**Table of electron affinity and minimum direct gap for films that contain fluorine**

For 13 films that contain fluorine, the table gives the electron affinity and minimum direct gap as calculated with PBEsol in Quantum ESPRESSO. The crystal structures were relaxed beforehand with PBE, a different method from the one used for these values.

\begin{tabular}{lrrrr}
\hline
crystal & crystal structure & film & electron affinity (eV) & minimum direct gap (eV) \\
\hline
LiAgF2(110) & I-42d & 9.2 Å & 4.48 & 1.79 \\
MgF2(100) & rutile & 11.7 Å & 3.21 & 6.45 \\
HfNF(100) & Pmn2\_1 & 6.6 Å & 2.77 & 2.16 \\
BaCdSbF(100) & P4/nmm & 9.3 Å & 2.46 & 0.81 \\
Sr4BrN2F(11-20) & – & 8 Å, Br at the surface & 2.05 & 0.79 \\
Sr2NF(11-20) & – & 8 Å, F at the surface & 1.84 & 0.61 \\
Sr4N2ClF(11-20) & – & 8 Å, Cl at the surface & 1.78 & 0.77 \\
RbAlF4(100) & P4/mbm & 10.4 Å & 1.47 & 5.95 \\
Sr4HN2F(11-20) & – & 8 Å, H at the surface & 1.45 & 1.03 \\
SrF2(111) & fluorite & 13.5 Å & 1.40 & 6.41 \\
BaSrF4(11-20) & R-3m & 4.3 Å & 1.11 & 5.82 \\
LaOF(110) & half-Heusler & 10.2 Å & 1.06 & 3.90 \\
KF(001) & rock salt & 13.6 Å & 0.75 & 5.28 \\
\hline
\end{tabular}

Comparing the minimum direct gap with the electron affinity does not reveal any clear pattern here. Similar minimum direct gap does not mean similar electron affinity. For MgF2(100) and SrF2(111) the minimum direct gap is 6.45 eV and 6.41 eV, the electron affinity 3.21 eV and 1.40 eV.